I used VASP 6.6.1 with r2SCAN+rVV10 to calculate the minimum direct gap, electron affinity and ionisation energy for 9 sheets that contain bismuth. The table gives the values I obtained. For the geometry of each crystal I used structures relaxed earlier with PBE+D3(BJ).

```
crystal             form  minimum direct gap (eV)  electron affinity (eV)  ionisation energy (eV)
BiSb3Te5Se      2 layers                    0.496                   4.365                   4.861
Bi5SbTe8Se      2 layers                    0.611                   4.467                   5.078
Bi2Te2S         3 layers                    0.596                   4.574                   5.171
Bi2Te3      single layer                    1.488                   4.245                   5.602
Bi4Te4SeS   single layer                    1.572                   4.429                   5.629
Bi2Se3          3 layers                    0.592                   5.087                   5.679
Bi2Se2S     single layer                    1.528                   4.971                   6.246
BiIO            3 layers                    2.202                   4.741                   6.614
BiI3            3 layers                    2.731                   3.912                   6.637
```

When I compared the ionisation energy with the minimum direct gap, a higher ionisation energy was most of the time linked to a larger minimum direct gap. For Bi2Se3 and Bi5SbTe8Se, the relation is reversed. The ionisation energy of Bi2Se3 is higher (5.679 eV against 5.078 eV), but its minimum direct gap is smaller (0.592 eV against 0.611 eV). The 5 crystals that contain tellurium have a mean minimum direct gap of 0.953 eV, while the others have a mean of 1.763 eV.